Calculated values of distance to the site's neighbours, maximum atomic spin moment, substitution energy and change in volume per atom for 8 point defects in crystals that contain lithium follow. Method: PBEsol, program: VASP 6.6.1.

| crystal | crystal structure | defect | mean distance to neighbours (Å) | max. spin moment of an atom (μB) | substitution energy (eV) | change in volume (%) |
|---|---|---|---|---|---|---|
| LiMnO2 | Pmmn | Co-doped, cell of 32 atoms | 1.91 | 3.362 | 1.93 | -2.20 |
| Li6ZnCd | R-3m | Mn-doped, cell of 32 atoms | 2.90 | 3.699 | 1.02 | -1.52 |
| Li4GeO4 | Cmcm | V-doped, cell of 36 atoms | 1.80 | 0.864 | -1.20 | 0.29 |
| LiInO2 | R-3m | N-doped, cell of 28 atoms | 2.28 | 0.464 | 5.04 | 0.58 |
| LiCrPBr | P3m1 | Te-doped, cell of 36 atoms | 2.74 | 2.913 | 1.38 | 0.72 |
| NaLiCrO4 | Cmcm | V-doped, cell of 28 atoms | 1.71 | 0.211 | 0.33 | 0.89 |
| LiAlS2 | R3m | Sn-doped, cell of 28 atoms | 2.64 | 0.223 | 2.14 | 3.24 |
| Li3BN2 | P4_2/mnm | Si-doped, cell of 24 atoms | 1.64 | 0.138 | 2.79 | 5.43 |

A larger maximum atomic spin moment tends to go with a smaller change in volume per atom in this set. Mn-doped Li6ZnCd and Co-doped LiMnO2 go against this: Mn-doped Li6ZnCd has the larger maximum atomic spin moment (3.699 μB against 3.362 μB), yet its change in volume per atom is larger, -1.52 % against -2.20 %. Mn-doped Li6ZnCd has the largest maximum atomic spin moment in the table, 3.699 μB, and Si-doped Li3BN2 the smallest, 0.138 μB.

All defects are taken as neutral, and the energies refer to atoms exchanged with the pure elements.